### Calculated distance to the site's neighbours, maximum gap near the Fermi level and change in volume per atom for germanium-doped crystals

For each of 8 germanium-doped crystals, the table gives the distance to the site's neighbours, maximum gap near the Fermi level and change in volume per atom as calculated with r2SCAN in the unnamed code.

```
crystal      crystal structure                      defect  mean distance to neighbours (Å)  max. gap near the Fermi level (eV)  change in volume (%)
GaB5As6                     Cm  Ge-doped, cell of 36 atoms                           2.0876                               0.500                -0.259
Al2Ga4SbAs5                 Pm  Ge-doped, cell of 48 atoms                           2.4325                               0.508                -1.045
CdSiP2                   I-42d  Ge-doped, cell of 40 atoms                           2.5875                               0.822                 0.188
AlAgO2                  Pna2_1  Ge-doped, cell of 32 atoms                           1.7565                               1.101                 1.808
ZnCu2SiS4               Pmn2_1  Ge-doped, cell of 32 atoms                           2.2422                               1.438                 0.875
Al5GaAs6                  Pmm2  Ge-doped, cell of 48 atoms                           2.4405                               1.506                 0.192
In2Si2O7                 Fd-3m  Ge-doped, cell of 44 atoms                           1.8821                               2.561                 1.249
MgAl2O4                 spinel  Ge-doped, cell of 56 atoms                           2.0664                               3.915                 1.452
```

Crystals with a larger change in volume per atom mostly have a smaller distance to the site's neighbours. The tendency does not hold for Ge-doped CdSiP2 and Ge-doped Al2Ga4SbAs5. With 0.188 % against -1.045 %, Ge-doped CdSiP2 has the larger change in volume per atom, but its distance to the site's neighbours, 2.5875 Å, is larger than that of Ge-doped Al2Ga4SbAs5, 2.4325 Å. Ge-doped Al5GaAs6 and Ge-doped GaB5As6 likewise do not follow the tendency. With 0.192 % against -0.259 %, Ge-doped Al5GaAs6 has the larger change in volume per atom, while its distance to the site's neighbours, 2.4405 Å, is larger than the 2.0876 Å of Ge-doped GaB5As6. The 3 crystals that contain oxygen have a mean distance to the site's neighbours of 1.9017 Å, the others a mean of 2.3581 Å.